We collect here the formation energy and mean nearest-neighbour distance of 13 crystals that contain palladium. vdW-DF-C09 calculations in SIESTA 5.4.2 provide every value.

| crystal | structure | formation energy (eV/atom) | mean nearest-neighbour distance (Å) |
|---|---|---|---|
| BaPd2Sb2 | P4/mmm | -0.68 | 2.89 |
| La2Al4Ag3Pd3 | Amm2 | -0.59 | 2.73 |
| LaPd5 | P6/mmm | -0.55 | 2.73 |
| Li2PdH2 | I4/mmm | -0.48 | 1.79 |
| PdPtGe | Pm | -0.45 | 2.53 |
| In3Pd8Bi | P-6m2 | -0.39 | 2.69 |
| Pd3PtIr2Ge3 | Pm | -0.30 | 2.49 |
| InAu2Pd | P4/mmm | -0.27 | 2.88 |
| PdSn4 | Ccce | -0.27 | 2.81 |
| NiAu2PdSn4 | P-3m1 | -0.23 | 2.68 |
| NiPdTe4 | P2/m | -0.18 | 2.62 |
| PdPb2 | I4/mmm | -0.14 | 2.97 |
| PdP2 | I4/mmm | 0.16 | 2.53 |

Of all entries, PdPb2 shows the largest mean nearest-neighbour distance (2.97 Å), while Li2PdH2 shows the smallest (1.79 Å). Across the table, the mean nearest-neighbour distance and the formation energy appear unrelated. For Pd3PtIr2Ge3 the mean nearest-neighbour distance is 2.49 Å and for PdP2 it is 2.53 Å, almost the same, but the formation energy reaches -0.30 eV/atom and 0.16 eV/atom respectively. Calculations like these do not establish that every crystal here can be made. Several exist only on paper.